## Formation energy and bulk modulus for a set of crystals of space group Imm2

Below are the formation energy and bulk modulus for 9 crystals of space group Imm2, calculated with PET-OMAD-S as implemented in UPET. The mean atomic mass column comes straight from the chemical formula rather than from the calculations.

| crystal | mean atomic mass (u) | formation energy (eV/atom) | bulk modulus (GPa) |
|---|---|---|---|
| TaNbP2 | 84 | -1.07 | 189 |
| Sn2Pb6Se7S | 129 | -0.51 | 44 |
| ZnCd4Te3Se2 | 106 | -0.45 | 45 |
| Al2InSbAs2 | 73 | -0.25 | 56 |
| Ga3SbAs2 | 80 | -0.24 | 59 |
| Ga3In2As3N2 | 69 | -0.09 | 86 |
| AlB4As5 | 44 | 0.01 | 114 |
| B3SbAsP | 43 | 0.04 | 131 |
| Si3Ge5Pb2 | 86 | 0.16 | 57 |

Of all the entries, TaNbP2 shows the highest bulk modulus (189 GPa) and Sn2Pb6Se7S the lowest (44 GPa). As a rough rule in this table, the bulk modulus is lower for crystals whose mean atomic mass is higher, although not every pair follows it. The trend breaks for TaNbP2 relative to Ga3In2As3N2, where a higher mean atomic mass (84 u rather than 69 u) comes with a bulk modulus that is higher, namely 189 GPa rather than 86 GPa.